The table below collects the density and volume per atom for 7 crystals of space group P4/mmm, computed with PBEsol in VASP.

| crystal | density (g/cm³) | volume per atom (Å³) |
|---|---|---|
| Na3Cl | 1.5 | 28.8 |
| NaScI4 | 4.6 | 34.8 |
| LaAgS2 | 5.7 | 22.8 |
| K2TaNbO6 | 5.9 | 12.7 |
| SrHfBr6 | 6.1 | 25.5 |
| ScIn | 6.2 | 21.6 |
| ZnPt | 15.4 | 14.0 |

There's a trend here: go to a higher density and the volume per atom tends to be smaller. Take ScIn and K2TaNbO6, though. The density of ScIn is higher, 6.2 g/cm³ to 5.9 g/cm³, but its volume per atom, at 21.6 Å³, is larger than the 12.7 Å³ of K2TaNbO6. The larger volume per atom of ScIn would push its density down, but its atoms are heavier on average, 79.89 u against 44.80 u for K2TaNbO6. Density is mean atomic mass over volume per atom, so ScIn ends up denser. If we look down the volume per atom column, NaScI4 has the largest volume per atom, 34.8 Å³, while K2TaNbO6 has the smallest volume per atom, 12.7 Å³.